This table holds calculated maximum zone-centre phonon frequency without LO shift, density of states near the Fermi level and mean nearest-neighbour distance for 12 crystals that contain aluminium. The method is PBE, and the program is the unnamed code.

\begin{tabular}{lrrrr}
\hline
crystal & structure & max. phonon at Γ, no LO shift (cm⁻¹) & DOS within 0.2 eV of the Fermi level (states/eV per atom) & mean nearest-neighbour distance (Å) \\
\hline
TiAl2Ni & I4/mmm & 341.17 & 1.039 & 2.64 \\
Al2Ni3Cu3 & R-3m & 307.63 & 0.522 & 2.45 \\
Al2Mo & P4/mmm & 370.36 & 0.503 & 2.67 \\
CaLaAl2O6 & Fm-3m & 754.96 & 0.501 & 2.05 \\
AlGaO3 & cubic perovskite & 798.88 & 0.456 & 1.99 \\
AlAuTe2 & R-3m & 237.71 & 0.455 & 2.89 \\
Al2RhRu & P4/mmm & 370.12 & 0.434 & 2.59 \\
AlNiCu2 & F-43m & 296.86 & 0.413 & 2.50 \\
AlAg & R-3m & 242.96 & 0.357 & 2.81 \\
Al3Ir & P6\_3/mmc & 398.30 & 0.293 & 2.68 \\
AlCu2Ag & Cmmm & 258.29 & 0.287 & 2.65 \\
Al2B2Sb3As & R3m & 567.11 & 0.087 & 2.39 \\
\hline
\end{tabular}

Crystals with a higher maximum zone-centre phonon frequency without LO shift mostly have a smaller mean nearest-neighbour distance. Compare Al3Ir and AlNiCu2. The maximum zone-centre phonon frequency without LO shift of Al3Ir is higher, 398.30 cm⁻¹ against 296.86 cm⁻¹, but its mean nearest-neighbour distance is larger: 2.68 Å against 2.50 Å. The mean nearest-neighbour distance ranges from 1.99 Å for AlGaO3 up to 2.89 Å for AlAuTe2.